**Minimum direct gap and electronic permittivity for a set of crystals of three elements**

For this exercise we took 17 crystals of three elements and calculated their minimum direct gap and electronic permittivity with r2SCAN+D3(BJ), using the unnamed code. The results are in the table.

\begin{tabular}{lrrr}
\hline
crystal & structure & minimum direct gap (eV) & electronic relative permittivity \\
\hline
MgHfO3 & R-3 & 5.644 & 3.715 \\
LiHO & P4/nmm & 5.039 & 2.246 \\
HfZnO3 & R-3 & 4.928 & 4.331 \\
TiZnF6 & R-3 & 4.617 & 2.599 \\
KNbO3 & R-3 & 4.516 & 3.613 \\
LiScO2 & R-3m & 4.465 & 3.456 \\
CaTiO3 & R3c & 3.269 & 5.288 \\
LuSbO4 & I4\_1/a & 3.091 & 4.241 \\
CdTiO3 & R3c & 3.054 & 5.746 \\
Sc2InN3 & P-3m1 & 2.483 & 8.342 \\
CuScO2 & R-3m & 2.458 & 5.537 \\
AlAgO2 & P3m1 & 2.399 & 4.992 \\
NaTaO2 & P6\_3/mmc & 2.002 & 6.967 \\
CuBS2 & I-42d & 1.926 & 7.816 \\
Ga2InP3 & I-4m2 & 1.687 & 9.473 \\
AlAgSe2 & P3m1 & 1.645 & 8.178 \\
AgGaS2 & I-42d & 1.621 & 6.253 \\
\hline
\end{tabular}

Next we compared the minimum direct gap with the electronic permittivity. Crystals with a larger minimum direct gap mostly had a lower electronic permittivity, though not in every case. Not all crystals followed this. Compared with AgGaS2, Sc2InN3 had a larger minimum direct gap, 2.483 eV against 1.621 eV, and still a higher electronic permittivity, 8.342 against 6.253. Averaged over the 11 crystals that contain oxygen, the electronic permittivity was 4.557. Averaged over the others, it was 7.110. The electronic permittivity was highest for Ga2InP3 at 9.473 and lowest for LiHO at 2.246.